# Crystals that contain phosphorus: volume per atom, band gap, density and formation energy

The table below lists the volume per atom, band gap, density and formation energy of 7 crystals that contain phosphorus, calculated with r2SCAN+D3(BJ) in GPAW 26.7.0.

| crystal | volume per atom (Å³) | band gap (eV) | density (g/cm³) | formation energy (eV/atom) |
|---|---|---|---|---|
| AlP (WC type) | 16.377 | 0.00 | 2.94 | −0.1548 |
| GaAlP2 (P-4m2) | 20.325 | 1.91 | 3.24 | −0.6167 |
| GaB3P4 (P-43m) | 13.631 | 0.56 | 3.44 | −0.2645 |
| GeP (R3m) | 21.803 | 0.00 | 3.95 | −0.0155 |
| GaP (R-3m) | 20.360 | 1.01 | 4.11 | −0.3539 |
| YTaP2Cl2 (P-6m2) | 20.610 | 0.00 | 5.41 | −0.4306 |
| MoPI (P6_3mc) | 20.960 | 0.00 | 6.70 | −0.0871 |

The density ranges from 2.94 g/cm³ for AlP to 6.70 g/cm³ for MoPI. Ordering the crystals by volume per atom shows that the density mostly follows. Those with a larger volume per atom usually have a higher density.

A counterexample is provided by GeP and YTaP2Cl2. The former has the larger volume per atom, 21.803 Å³ as opposed to 20.610 Å³, but the lower density, 3.95 g/cm³ as opposed to 5.41 g/cm³. Density can be obtained by dividing the mean atomic mass (in u) by the volume per atom (in Å³) and multiplying the result by 1.6605, which gives the value in g/cm³. The crystals GaAlP2 and YTaP2Cl2 have nearly the same volume per atom (20.325 Å³ and 20.610 Å³) but clearly different values of density (3.24 g/cm³ and 5.41 g/cm³).